The following values of defect formation energy and maximum shift of a host atom were computed for 11 point defects in crystals that contain lithium. All calculations were performed with SevenNet-l3i5 in SevenNet.

```
crystal   crystal structure                                                                    defect  defect formation energy (eV)  max. shift of a host atom (Å)
LiCuO                  C2/m                         Cu-on-Li antisite (5-fold site), cell of 24 atoms                           1.7                           0.63
Li3Ag                 Fm-3m                        Ag-on-Li antisite (next to 8 Li), cell of 32 atoms                           0.4                           0.07
LiGaAsI                 R3m                                         Ga interstitial, cell of 29 atoms                           1.4                           0.42
Na5LiF6               P-3m1                                         Li interstitial, cell of 37 atoms                          -0.4                           1.10
LiSiBO4                 I-4                                              Si vacancy, cell of 34 atoms                          14.4                           0.31
LiNbO2             P6_3/mmc  H interstitial, +1% biaxial strain in the (0001) plane, cell of 33 atoms                           1.9                           0.11
LiIn              CsCl type                                       Li-on-In antisite, cell of 32 atoms                           0.6                           0.06
LiGa2Pd             Heusler                                       Pd-on-Ga antisite, cell of 32 atoms                          -0.5                           0.14
NaLiY2O4               P2_1                          Na-on-Y antisite (site 2 of 2), cell of 32 atoms                           8.3                           0.51
Li2SiO3              Cmc2_1                                 O vacancy (4-fold site), cell of 35 atoms                           6.0                           0.34
LiNbO3                  R3c                                              Nb vacancy, cell of 39 atoms                          16.0                           0.61
```

- For the crystals listed here, the maximum shift of a host atom cannot be predicted from the defect formation energy in any clear way.
- At one end of the range lies the Nb vacancy in LiNbO3, whose defect formation energy of 16.0 eV is the highest in the table. At the other end lies the Pd-on-Ga antisite in LiGa2Pd, with -0.5 eV.
- Averaged over the 6 crystals that contain oxygen, the defect formation energy comes to 8.1 eV, against 0.3 eV for the crystals that do not.

The defects are neutral, and their energies are given for atoms exchanged with the pure elements.